I calculated the minimum direct gaps of 8 crystals that contain hydrogen with LDA, using CP2K, and put the results in the table below. For the structures I used r2SCAN+D3(BJ) relaxations done in advance, with a different method from the one used here. The average atomic mass is fixed by the formula, so it doesn't depend on the calculations.

| crystal | structure | minimum direct gap (eV) | mean atomic mass (u) |
|---|---|---|---|
| ZnGe2H6 | P2_1/c | 2.664 | 24 |
| H2C9S2N2Cl2 | P-1 | 1.259 | 16 |
| H7C14N2F | P-1 | 0.234 | 9 |
| HC2 | P2_1/c | 2.493 | 8 |
| H8C9S | P2_1/c | 2.683 | 8 |
| CaH6C2 | P2_1/c | 3.005 | 8 |
| H8C9O | P2_1/c | 2.779 | 7 |
| MgH6C2 | P2_1/c | 3.615 | 6 |

The minimum direct gap ranges from 0.234 eV for H7C14N2F up to 3.615 eV for MgH6C2. In general, the mean atomic mass goes down as the minimum direct gap goes up. Where the minimum direct gap is larger, the mean atomic mass tends to be lower. It doesn't hold for every pair. For ZnGe2H6 I get a minimum direct gap of 2.664 eV and a mean atomic mass of 24 u, for H7C14N2F a minimum direct gap of 0.234 eV and a mean atomic mass of 9 u, so ZnGe2H6 has the larger minimum direct gap but its mean atomic mass is higher.